The table lists the Young's modulus and mean nearest-neighbour distance of 14 crystals that contain bismuth, as calculated with PET-MAD-S 1.6 in UPET. It should be kept in mind that the possibility of making all of these crystals is not shown by such calculations. Some of them exist only on paper.

```
crystal,structure,Young's modulus (GPa),mean nearest-neighbour distance (Å)
Al2Ga2Bi2SbP,C2,76.2,2.5292
InBi3N4,Pm-3m,198.3,2.5024
Li3Al2Bi2,C2/m,39.6,2.8094
BaCdBiF,P4/nmm,44.0,2.8335
TiCrBi2O8,I-4,113.3,1.8534
Na6BiP,P-6m2,26.4,2.9501
AlGaIn2Bi2As2,Pmm2,62.7,2.6156
GaBiN2,R-3m,137.8,2.2700
Na4AuBiS4,C2/m,26.4,2.6691
Rb2AgBiCl6,P4/mmm,22.4,2.8210
BaHfBiAs,R3m,92.9,2.9617
AlGa2BiAs2,I-4m2,89.0,2.5254
Cs3KAg2BiSb,Pm,18.1,3.2656
CaBi3,Cu3Au type,16.5,3.5121
```

- A tendency is seen for the mean nearest-neighbour distance to fall as the Young's modulus rises: a higher Young's modulus mostly goes with a smaller mean nearest-neighbour distance.
- An exception is found in BaHfBiAs and Na4AuBiS4: the Young's modulus of BaHfBiAs is higher (92.9 GPa against 26.4 GPa), yet its mean nearest-neighbour distance is larger (2.9617 Å against 2.6691 Å).
- Of all entries, CaBi3 has the largest mean nearest-neighbour distance, at 3.5121 Å, while TiCrBi2O8 has the smallest, at 1.8534 Å.